For 9 films with (001) faces, the minimum direct gap, electron affinity and ionisation energy were calculated with optB88-vdW, using SIESTA. The results are given in the table below. The crystal structures had been relaxed with PBEsol before these calculations.

```
crystal	crystal structure	film	minimum direct gap (eV)	electron affinity (eV)	ionisation energy (eV)
TiMoN2O2(001)	C2/m	12.6 Å	1.55	5.19	6.5
Ba2PbO4(001)	I4/mmm	6.6 Å	1.89	1.75	3.4
LaNbO4(001)	I4_1/a	11.5 Å	3.90	3.04	6.9
Hf3TiO8(001)	Immm	10.1 Å	1.66	5.44	7.0
Ge(001)	diamond	7.1 Å, H-capped	1.48	3.63	5.1
Ta3N5(001)	Cmcm	15.4 Å	1.32	3.67	4.8
ZrGeO4(001)	I4_1/a	13.2 Å	3.84	3.85	7.7
TiO2(001)	Pnma	13.5 Å	2.73	3.95	6.6
Y2O3(001)	P-42_1c	8.8 Å	2.84	1.44	4.1
```

The ionisation energy ranges from 3.4 eV for Ba2PbO4(001) to 7.7 eV for ZrGeO4(001). On the whole, a higher ionisation energy goes together with a larger electron affinity in this table. One exception concerns LaNbO4(001) and TiMoN2O2(001). The ionisation energy is higher for LaNbO4(001) (6.9 eV) than for TiMoN2O2(001) (6.5 eV), while the electron affinity of LaNbO4(001), at 3.04 eV, is smaller than that of TiMoN2O2(001), at 5.19 eV. The mean ionisation energy is 6.7 eV for the 3 crystals that contain titanium and 5.3 eV for the others.